This memo collects calculated net spin moment per atom and band gap on the k-point mesh for 7 crystals that contain manganese. The calculations were run with r2SCAN in VASP. The calculations were performed on crystal structures previously relaxed with PBE+U. A gap below 0.1 eV counts as zero. No calculation was needed for the mean atomic mass, since it follows from the formula.

\begin{tabular}{lrrrr}
\hline
crystal & structure & net moment per atom (μB) & gap on the k-point mesh (eV) & mean atomic mass (u) \\
\hline
MnTl4F7 & I-4m2 & 0.00 & 1.2 & 83.79 \\
MnIr2F12 & I-42d & 0.07 & 0.2 & 44.49 \\
Sr4ScMn2O9 & Fmm2 & 0.44 & 0.0 & 40.58 \\
MnNi6O8 & Fm-3m & 0.20 & 1.9 & 35.67 \\
Rb2Mn6O13 & C2/m & 0.86 & 0.0 & 33.74 \\
Mn2CrFe3O8 & R-3m & 0.57 & 0.4 & 32.67 \\
Ca2Mn3O8 & C2/m & 0.69 & 1.8 & 28.69 \\
\hline
\end{tabular}

The largest net spin moment per atom in the table belongs to Rb2Mn6O13 (0.86 μB), and the smallest belongs to MnTl4F7 (0.00 μB). In most cases, a larger net spin moment per atom goes together with a lower mean atomic mass. Comparing Sr4ScMn2O9 with MnNi6O8 shows an exception. The net spin moment per atom of Sr4ScMn2O9 is larger (0.44 μB against 0.20 μB), while its mean atomic mass is higher (40.58 u against 35.67 u).